Below are density of states near the Fermi level, change in volume per atom and substitution energy for 6 gallium-doped crystals. Every value comes from LDA calculations done in GPAW.

| crystal | crystal structure | defect | DOS within 0.4 eV of the Fermi level (states/eV per atom) | change in volume (%) | substitution energy (eV) |
|---|---|---|---|---|---|
| LiCd | Fd-3m | Ga-doped, cell of 32 atoms | 0.30 | 0.12 | 0.322 |
| Ge6SnPb | P3m1 | Ga-doped, cell of 32 atoms | 0.12 | -0.34 | -0.245 |
| Ge | Ia-3 | Ga-doped, cell of 32 atoms | 0.18 | -0.32 | -0.071 |
| Y2Ti2SiGe | P4mm | Ga-doped, cell of 24 atoms | 1.11 | 0.26 | 1.052 |
| BaAl4 | I4/mmm | Ga-doped, +1.5% biaxial strain in the (001) plane, cell of 25 atoms | 0.29 | -0.34 | -0.359 |
| Si6Ge5C | Cm | Ga-doped, cell of 36 atoms | 0.12 | 0.14 | 0.133 |

There is a general tendency for a higher substitution energy to come with a larger change in volume per atom. Compared with Ga-doped Si6Ge5C, Ga-doped LiCd has a higher substitution energy, 0.322 eV against 0.133 eV, and nevertheless a smaller change in volume per atom, 0.12 % against 0.14 %. Defect energies are for neutral defects, with atoms exchanged with the pure elements.